This table holds calculated values of the band gaps for 7 crystals of two elements, obtained with r2SCAN+SOC in the unnamed code. We take the mean atomic mass directly from the formula rather than from the calculations.

```
crystal,structure,band gap (eV),mean atomic mass (u)
GeO2,rutile,2.63,35
K2Te,antifluorite,2.39,69
Na2Te,antifluorite,2.44,58
BaS3,P-42_1m,1.76,58
Rb2S,antifluorite,2.46,68
Li2Te,antifluorite,2.68,47
InI,Cmcm,1.48,121
```

On the whole, the band gap falls as the mean atomic mass rises, with some exceptions. Rb2S and BaS3 go against this tendency: Rb2S has the higher mean atomic mass (68 u against 58 u), yet its band gap is larger (2.46 eV against 1.76 eV).